# A look at maximum zone-centre phonon frequency without LO shift and density in crystals of three elements

For 15 crystals of three elements, the maximum zone-centre phonon frequency without LO shift and density listed here come from calculations with PBE, carried out in GPAW.

| crystal | max. phonon at Γ, no LO shift (cm⁻¹) | density (g/cm³) |
|---|---|---|
| TaNbW2 (Pmmm) | 247 | 15.71 |
| Fe3Co2Ni (P4/mmm) | 268 | 8.21 |
| Na3AsSe4 (P-42_1c) | 293 | 3.70 |
| AlNi2W (Heusler) | 298 | 10.54 |
| ScAlAs2 (P3m1) | 319 | 3.51 |
| TiAl2Ag (P4/mmm) | 323 | 5.35 |
| Ca3SiO (Pm-3m) | 335 | 2.59 |
| LiMgHg (half-Heusler) | 351 | 5.84 |
| Na5AgF6 (P2/m) | 351 | 3.45 |
| SiGe2Sn (P-4m2) | 355 | 4.72 |
| AlSb2As3 (P3m1) | 387 | 4.28 |
| In2AsN (P-4m2) | 389 | 6.02 |
| TaWN2 (Pmm2) | 588 | 15.37 |
| Zn5TeC2 (P-62m) | 775 | 5.87 |
| MgTiO3 (P4mm) | 820 | 3.08 |

At one end of the range stands MgTiO3, whose maximum zone-centre phonon frequency without LO shift of 820 cm⁻¹ is the highest here. At the other end is TaNbW2, with 247 cm⁻¹. No consistent relation between the density and the maximum zone-centre phonon frequency without LO shift emerges from these values. A near tie in density (5.84 g/cm³ for LiMgHg, 5.87 g/cm³ for Zn5TeC2) does not carry over to the maximum zone-centre phonon frequency without LO shift, which is 351 cm⁻¹ for LiMgHg and 775 cm⁻¹ for Zn5TeC2.